# Poisson's ratio, maximum zone-centre phonon frequency without LO shift and lattice parameter a across crystals with the zinc-blende structure

Here 6 crystals with the zinc-blende structure appear with their Poisson's ratio, maximum zone-centre phonon frequency without LO shift and lattice parameter a, each computed with PET-OMAD-S+D3(BJ) using UPET.

| crystal | Poisson's ratio | max. phonon at Γ, no LO shift (cm⁻¹) | a (Å) |
|---|---|---|---|
| InN | 0.335 | 468.8 | 4.96 |
| GaP | 0.271 | 361.0 | 5.39 |
| GaAs | 0.270 | 266.8 | 5.60 |
| CdS | 0.389 | 245.2 | 5.77 |
| CdSe | 0.388 | 176.9 | 6.02 |
| GaSb | 0.288 | 225.1 | 6.04 |

CdSe shows the lowest maximum zone-centre phonon frequency without LO shift, 176.9 cm⁻¹, and InN the highest, 468.8 cm⁻¹. A higher maximum zone-centre phonon frequency without LO shift tends to go with a smaller lattice parameter a. GaSb breaks the pattern relative to CdSe. Its maximum zone-centre phonon frequency without LO shift is higher (225.1 cm⁻¹ against 176.9 cm⁻¹), and still its lattice parameter a is larger (6.04 Å against 6.02 Å). The series GaP 361.0 cm⁻¹, GaAs 266.8 cm⁻¹, GaSb 225.1 cm⁻¹ replaces one element by the next heavier member of its group, and the maximum zone-centre phonon frequency without LO shift decreases each time.